Calculated values of density of states near the Fermi level and volume per atom are given below for 14 crystals of space group P-6m2 that contain bromine. All were obtained with PBEsol in VASP 6.6.1.

| crystal | DOS within 0.2 eV of the Fermi level (states/eV per atom) | volume per atom (Å³) |
|---|---|---|
| NbRuBr2N2 | 0.62 | 17.064 |
| NbWBr2N2 | 0.75 | 15.147 |
| TiNbBr2N2 | 0.41 | 17.683 |
| Ba2Hf2Bi3Br3 | 0.39 | 31.671 |
| Na2BrN | 0.28 | 20.654 |
| RbTiPBr2 | 0.26 | 28.917 |
| Ni2AsBr | 0.69 | 15.736 |
| KTiPBr2 | 0.26 | 27.709 |
| Fe2AsBr | 0.92 | 16.405 |
| Ba2Hf2P3Br3 | 0.25 | 26.324 |
| ScV2BrN2 | 0.69 | 12.655 |
| ScNbBr2N2 | 0.73 | 17.837 |
| Zn2PBr | 0.15 | 21.543 |
| NbMoBr2N2 | 0.89 | 15.386 |

The highest density of states near the Fermi level in the table is found for Fe2AsBr (0.92 states/eV per atom), the lowest for Zn2PBr (0.15 states/eV per atom). A larger volume per atom mostly goes with a lower density of states near the Fermi level. An exception is seen for Ba2Hf2Bi3Br3 and Zn2PBr: Ba2Hf2Bi3Br3 has the larger volume per atom of the two (31.671 Å³ against 21.543 Å³), yet its density of states near the Fermi level is higher (0.39 states/eV per atom against 0.15 states/eV per atom). Another exception is given by Fe2AsBr and ScV2BrN2. Although Fe2AsBr has a larger volume per atom than ScV2BrN2, 16.405 Å³ versus 12.655 Å³, a density of states near the Fermi level of 0.92 states/eV per atom is computed for it, which is higher than the 0.69 states/eV per atom of ScV2BrN2. A similar volume per atom does not imply a similar density of states near the Fermi level: TiNbBr2N2 and ScNbBr2N2, with 17.683 Å³ and 17.837 Å³, have a density of states near the Fermi level of 0.41 states/eV per atom and 0.73 states/eV per atom, respectively.